# Crystals that contain phosphorus: mean nearest-neighbour distance, effective electron mass, minimum direct gap and effective hole mass

The table lists 9 crystals that contain phosphorus with their mean nearest-neighbour distance, effective electron mass, minimum direct gap and effective hole mass. Every value comes from my PBE+D3 calculations in CP2K 2026.2.

| crystal | mean nearest-neighbour distance (Å) | electron mass (mₑ) | minimum direct gap (eV) | hole mass (mₑ) |
|---|---|---|---|---|
| Ba2SbPO6 (Fm-3m) | 2.0566 | 0.364 | 2.3 | 1.0 |
| Al4SbAsP2 (Pmm2) | 2.4423 | 0.275 | 0.7 | 0.4 |
| Al3InP4 (P-43m) | 2.4017 | 0.478 | 1.8 | 0.4 |
| Al4Sb3P (Pmm2) | 2.5366 | 0.194 | 0.7 | 0.3 |
| Al4Sb2AsP (Pm) | 2.4853 | 0.328 | 0.8 | 0.3 |
| Ga6AsP5 (P3m1) | 2.3804 | 0.101 | 1.1 | 0.2 |
| GaIn2P3 (Imm2) | 2.4397 | 0.059 | 0.7 | 0.1 |
| AlIn3SbP3 (R3m) | 2.5069 | 0.057 | 0.3 | 0.1 |
| Ga3As2P (P3m1) | 2.4227 | 0.041 | 0.5 | 0.1 |

The spread in effective electron mass is set by Al3InP4, at 0.478 mₑ, and Ga3As2P, at 0.041 mₑ. I see a general trend: a larger effective hole mass usually comes with a larger effective electron mass. One case that goes against this is Ba2SbPO6 and Al3InP4: Ba2SbPO6 has the larger effective hole mass of the two (1.0 mₑ against 0.4 mₑ), yet its effective electron mass of 0.364 mₑ is smaller than the 0.478 mₑ of Al3InP4. For the 3 crystals that contain gallium I get a mean effective electron mass of 0.067 mₑ, against 0.283 mₑ for all the others.